### Volumes per atom of selected crystals that contain antimony

Using the unnamed code at the revPBE level, the volumes per atom were obtained for 10 crystals that contain antimony. They are listed below. The mean atomic mass is not a calculated result. It follows from the formula.

| crystal | structure | mean atomic mass (u) | volume per atom (Å³) |
|---|---|---|---|
| TaSbSe | P4/mmm | 127.2 | 25.09 |
| InSb | zinc blende | 118.3 | 37.54 |
| MnSb | NiAs type | 88.3 | 21.05 |
| GaSb | I-4m2 | 95.7 | 24.69 |
| SnSb | rock salt | 120.2 | 30.25 |
| InSb | rock salt | 118.3 | 29.93 |
| GaSb | zinc blende | 95.7 | 30.74 |
| InSb3 | Fm-3m | 120.0 | 27.79 |
| CaSi2Sb2 | P-3m1 | 68.0 | 25.82 |
| YSb | rock salt | 105.3 | 30.50 |

No clear link between the volume per atom and the mean atomic mass can be seen here. Crystals that contain indium (3 of them) have an average volume per atom of 31.75 Å³, and the others one of 26.88 Å³. Of all the entries, InSb (zinc blende) has the largest volume per atom, at 37.54 Å³. The smallest is that of MnSb, at 21.05 Å³. The volume per atom hardly differs between TaSbSe and GaSb (I-4m2) (25.09 Å³, 24.69 Å³), while the mean atomic mass does: 127.2 u against 95.7 u.